# Computed Drude plasma energy and lattice parameter c across crystals of the WC type

This table collects 10 crystals of the WC type. Their Drude plasma energy and lattice parameter c were calculated with the unnamed code at the r2SCAN level.

| crystal | Drude plasma energy (eV) | c (Å) |
|---|---|---|
| AuRu | 6.5 | 4.645 |
| AgPd | 6.4 | 4.653 |
| MoB | 6.9 | 2.975 |
| WP | 6.0 | 3.192 |
| ZrTi | 3.7 | 4.895 |
| InPd | 7.2 | 4.124 |
| IrRu | 8.2 | 4.316 |
| MoC | 4.2 | 2.818 |
| WC | 3.1 | 2.836 |
| WSi | 3.9 | 3.487 |

The lattice parameter c does not follow the Drude plasma energy in any obvious pattern within this set. Of all entries, WC has the lowest Drude plasma energy and IrRu the highest, at 3.1 eV and 8.2 eV respectively.